Calculations with optB88-vdW in VASP were performed for 12 crystals of space group Amm2, and the resulting mean nearest-neighbour distance and density are collected in the table below. The mean atomic mass is determined by the formula alone and does not come from the calculations.

```
crystal,mean atomic mass (u),mean nearest-neighbour distance (Å),density (g/cm³)
InAuBrCl,107,2.526,6.95
YScSb4,103,3.111,6.54
InCuBrCl,73,2.594,4.77
Hf3Ti2NbN6,67,2.168,10.16
FeCo,57,2.432,8.44
InBAsN,54,1.738,4.46
Mo3B2C,54,1.902,8.03
BaSrZn2O4,52,2.162,5.86
BaTiO3,47,2.082,5.84
GaBAsN,42,1.686,4.17
AlBAsN,32,1.675,3.18
V3B2C,31,1.869,5.24
```

YScSb4 is found to have the largest mean nearest-neighbour distance in the table (3.111 Å), while AlBAsN has the smallest (1.675 Å). For most entries, a larger mean nearest-neighbour distance is accompanied by a higher mean atomic mass. This does not hold for BaTiO3 and InBAsN. The mean nearest-neighbour distance of BaTiO3 is larger (2.082 Å against 1.738 Å), but its mean atomic mass is lower (47 u against 54 u). Along AlBAsN 1.675 Å, GaBAsN 1.686 Å, InBAsN 1.738 Å, where only one element moves down its group, each step is accompanied by a rise in the mean nearest-neighbour distance.